The table holds ionisation energy, band gap and electron affinity for 10 films that contain boron. The values come from LDA calculations run in SIESTA. Relaxation of the structures was done first, with PBEsol.

| crystal | crystal structure | film | ionisation energy (eV) | band gap (eV) | electron affinity (eV) |
|---|---|---|---|---|---|
| InBAs2(11-20) | R3m | 5.7 Å | 4.360 | 0.4 | 3.94 |
| InBSbN(11-20) | R3m | 3.6 Å | 4.901 | 1.3 | 3.56 |
| AlBAsN(11-20) | R3m | 8.1 Å | 5.028 | 0.6 | 4.38 |
| AlBPN(010) | Cm | 6.1 Å | 5.070 | 1.2 | 3.86 |
| B2SbAs(11-20) | R3m | 8.9 Å | 5.111 | 0.3 | 4.80 |
| AlBN2(010) | Cm | 4.1 Å | 5.120 | 1.2 | 3.95 |
| InB2P3(100) | Imm2 | 6.8 Å | 5.403 | 0.7 | 4.73 |
| AlB3N4(11-20) | P3m1 | 4.0 Å | 5.529 | 1.6 | 3.95 |
| GaBP2(11-20) | P3m1 | 3.5 Å | 5.661 | 1.2 | 4.47 |
| NaBH4(001) | P4_2/nmc | 11.6 Å | 6.850 | 5.9 | 0.95 |

Band gap ranges from 0.3 eV for B2SbAs(11-20) to 5.9 eV for NaBH4(001). On the whole, as band gap rises, electron affinity falls, with some departures. The tendency fails for GaBP2(11-20) and InBAs2(11-20). Although GaBP2(11-20) has the larger band gap (1.2 eV against 0.4 eV), its electron affinity is larger (4.47 eV against 3.94 eV). Mean band gap: 0.4 eV for the 3 crystals that contain arsenic, 1.9 eV for the rest.